This table covers 10 crystals that contain oxygen. Their density, band gap and volume per atom were calculated with PBE using the unnamed plane-wave code. Unlike the other columns, the mean atomic mass requires no calculation beyond the formula.

| crystal | structure | density (g/cm³) | band gap (eV) | mean atomic mass (u) | volume per atom (Å³) |
|---|---|---|---|---|---|
| Li3AlGa2O6 | C2/m | 4.4 | 4.3 | 23.6 | 8.87 |
| Lu3ScAl2Ga2O12 | R3 | 7.2 | 4.1 | 47.8 | 10.95 |
| Al4Ga4Si3GeO20 | P1 | 3.8 | 3.5 | 27.0 | 11.81 |
| V3MoO8 | Cm | 4.3 | 0.0 | 31.4 | 12.02 |
| YCoO3 | P6_3/mmc | 5.3 | 0.0 | 39.2 | 12.26 |
| LaNbAlPbO6 | P4_2/mmc | 7.5 | 0.0 | 56.2 | 12.41 |
| SrVCdO4 | I4mm | 5.9 | 0.0 | 45.0 | 12.73 |
| ZnCdO2 | P3m1 | 6.0 | 0.0 | 52.4 | 14.49 |
| BaSrRuPbO6 | I-4 | 7.0 | 0.0 | 62.9 | 15.02 |
| LaAgO2 | I4_1/amd | 6.8 | 0.3 | 69.7 | 17.06 |

Crystals with a higher mean atomic mass tend to have a larger volume per atom as well. Lu3ScAl2Ga2O12 runs against this tendency: its mean atomic mass of 47.8 u is higher than that of V3MoO8 (31.4 u), yet its volume per atom, 10.95 Å³, is smaller than the 12.02 Å³ of V3MoO8. Among the 3 crystals that contain gallium, the volume per atom averages 10.54 Å³. The remaining crystals average 13.71 Å³. Of the crystals listed, LaAgO2 has the largest volume per atom, 17.06 Å³, and Li3AlGa2O6 the smallest, 8.87 Å³.